Here are 6 point defects in crystals that contain lithium with their maximum atomic spin moment and gap between filled and empty levels, calculated with HSEsol using VASP. These calculations start from structures that had already been relaxed with r2SCAN.

\begin{tabular}{lrrrr}
\hline
crystal & crystal structure & defect & max. spin moment of an atom (μB) & gap between filled and empty levels (eV) \\
\hline
Li3AlH6 & R-3 & Hg-doped, cell of 40 atoms & 0.10 & 0.00 \\
Li3BN2 & P4\_2/mnm & Si-doped, cell of 24 atoms & 0.15 & 1.21 \\
LiO & P6\_3/mmc & 25\% As & 0.44 & 0.00 \\
Li2PtH4 & I4/mmm & H vacancy, cell of 27 atoms & 0.34 & 0.93 \\
Li3NbS4 & P-43m & 25\% As & 0.33 & 0.00 \\
LiIO3 & P6\_3 & Cd-doped, cell of 30 atoms & 0.06 & 0.15 \\
\hline
\end{tabular}

No clear link shows up between the gap between filled and empty levels and the maximum atomic spin moment in this set. The largest maximum atomic spin moment belongs to LiO with 25% As (0.44 μB), while Cd-doped LiIO3 has the smallest (0.06 μB).